The table below lists the change in volume per atom and distance to the site's neighbours of 11 point defects in crystals that contain palladium. All values were calculated with MACE-MPA-0 in MACE.

```
crystal      crystal structure                      defect  change in volume (%)  mean distance to neighbours (Å)
Co4PdPt3                  Cmmm                    16.7% Ni                −1.943                            2.599
PdPtSi            half-Heusler  Fe-doped, cell of 24 atoms                −1.087                            2.394
Rb2Pd3Se4                 Fddd  Ni-doped, cell of 36 atoms                −0.796                            2.346
CaPdBr6                    R-3  Ir-doped, cell of 32 atoms                −0.759                            2.497
HfAlPd            half-Heusler                    12.5% Ag                 0.484                            2.737
Co9Pd5                    P3m1                    11.1% Fe                 0.697                            2.611
Fe3Ni5PdPt3               Pmmm                      20% Cu                 0.758                            2.612
Zr3Ti4PdSi8                 Pm                    12.5% Sc                 1.174                            2.721
MnInPd2Rh2                  Pm                      25% Au                 1.326                            2.821
InAuPd2Sn                 P3m1  Cd-doped, cell of 30 atoms                 1.826                            2.959
Co2Pd                CdI2 type                    12.5% Zn                 2.307                            2.633
```

Cd-doped InAuPd2Sn had the largest distance to the site's neighbours of all the crystals, 2.959 Å, whereas the distance to the site's neighbours of Ni-doped Rb2Pd3Se4 was the smallest, 2.346 Å. I found that a larger distance to the site's neighbours usually went together with a larger change in volume per atom. The trend was broken by Co4PdPt3 with 16.7% Ni and Ni-doped Rb2Pd3Se4: although the distance to the site's neighbours of Co4PdPt3 with 16.7% Ni (2.599 Å) was larger than that of Ni-doped Rb2Pd3Se4 (2.346 Å), its change in volume per atom (−1.943 %) was smaller than that of Ni-doped Rb2Pd3Se4 (−0.796 %). For Co4PdPt3 with 16.7% Ni and Fe3Ni5PdPt3 with 20% Cu, the distance to the site's neighbours was nearly equal, 2.599 Å against 2.612 Å, yet the change in volume per atom differed clearly, −1.943 % against 0.758 %.